The table below gives the minimum optical phonon frequency, elastic constant C33 and elastic constant C12 of 11 crystals of space group I-4m2. All values were obtained from PBEsol calculations carried out in VASP.

<table>
<tr><th>crystal</th><th>min. optical phonon at Γ (cm⁻¹)</th><th>C33 (GPa)</th><th>C12 (GPa)</th></tr>
<tr><td>NaLiLu2O4</td><td>97.7</td><td>118.2</td><td>107.6</td></tr>
<tr><td>InAgAu2</td><td>70.6</td><td>149.7</td><td>128.8</td></tr>
<tr><td>Zn3SeS2</td><td>66.6</td><td>100.4</td><td>35.3</td></tr>
<tr><td>Ge5C</td><td>65.7</td><td>148.6</td><td>49.7</td></tr>
<tr><td>Al5SbAs2P2</td><td>58.9</td><td>106.4</td><td>31.1</td></tr>
<tr><td>Zn3Te2S</td><td>51.7</td><td>77.9</td><td>27.6</td></tr>
<tr><td>Cd3Te2S</td><td>30.4</td><td>56.5</td><td>29.1</td></tr>
<tr><td>LaAlS3</td><td>26.9</td><td>124.3</td><td>58.5</td></tr>
<tr><td>Cd2HgSe2S</td><td>25.6</td><td>65.5</td><td>35.3</td></tr>
<tr><td>Hg3Te2S</td><td>15.2</td><td>54.8</td><td>28.5</td></tr>
<tr><td>Sc2GeTe4</td><td>11.2</td><td>123.1</td><td>12.4</td></tr>
</table>

InAgAu2 shows the highest elastic constant C12 (128.8 GPa) and Sc2GeTe4 the lowest (12.4 GPa). The minimum optical phonon frequency and the elastic constant C12 broadly increase together across the table. This tendency is not without exceptions. Al5SbAs2P2 has a higher minimum optical phonon frequency than LaAlS3 (58.9 cm⁻¹ against 26.9 cm⁻¹), yet its elastic constant C12 is lower (31.1 GPa against 58.5 GPa). Of the crystals in the table, 4 contain tellurium. Their mean elastic constant C12 is 24.4 GPa, whereas the remaining crystals average 63.8 GPa. In the series Zn3Te2S 27.6 GPa, Cd3Te2S 29.1 GPa, Hg3Te2S 28.5 GPa, in which a single element is replaced by the next one down its group, the elastic constant C12 does not change monotonically.